The following table collects density, formation energy and mean nearest-neighbour distance for 7 crystals that contain aluminium. These are calculated values, obtained with PET-OMat-S using UPET 0.3.1.

```
crystal,structure,density (g/cm³),formation energy (eV/atom),mean nearest-neighbour distance (Å)
Al2AsN,Pm,3.7,-0.5966,2.08
AlGa3As3N,Pmm2,5.0,-0.2931,2.30
AlGa3In2Sb6,Cm,5.1,-0.1134,2.72
Al9Ir2,P2_1/c,5.7,-0.5141,2.54
AlGa3Bi2As2,Cm,5.9,-0.1154,2.57
AlGa3InN5,Cm,6.8,-0.1542,2.07
Al2W3,C2/m,12.8,0.0071,2.70
```

Crystals with a higher formation energy tend to have a larger mean nearest-neighbour distance as well. AlGa3InN5 and Al9Ir2 are one example that goes against this tendency. AlGa3InN5 has the higher formation energy (−0.1542 eV/atom against −0.5141 eV/atom), but its mean nearest-neighbour distance is smaller: 2.07 Å against 2.54 Å.

Of all the crystals listed, Al2W3 has the highest formation energy, at 0.0071 eV/atom. The lowest formation energy belongs to Al2AsN, at −0.5966 eV/atom. The 4 crystals that contain gallium have a mean formation energy of −0.1690 eV/atom, while the others average −0.3679 eV/atom.